### Band gaps of crystals of space group P-4m2

Table 1 gives calculated values of band gaps for 6 crystals of space group P-4m2. The calculations used r2SCAN+D3(BJ) and were run in GPAW 26.7.0. The crystal structures were relaxed beforehand with PBE+D3(BJ). The mean atomic mass is included for reference. It is obtained from the formula rather than computed.

| crystal | band gap (eV) | mean atomic mass (u) |
|---|---|---|
| MgHgCl4 | 2.850 | 61.12 |
| MgHgBr4 | 2.451 | 90.75 |
| MgHgI4 | 2.183 | 122.08 |
| CuAuBr2 | 0.599 | 105.08 |
| CuSbTe2 | 0.000 | 110.13 |
| CuBiTe2 | 0.000 | 131.93 |

A single element is replaced by the next one down its group in the series MgHgCl4 2.850 eV, MgHgBr4 2.451 eV, MgHgI4 2.183 eV. Each replacement lowers the band gap. Crystals with a higher mean atomic mass tend to have a smaller band gap. One exception concerns MgHgI4 and CuAuBr2. Of the two, MgHgI4 has the higher mean atomic mass, at 122.08 u compared with 105.08 u. Its band gap of 2.183 eV is nevertheless larger than the 0.599 eV found for CuAuBr2. Crystals that contain mercury number 3 in this table. Their mean band gap is 2.495 eV, compared with 0.200 eV for the others.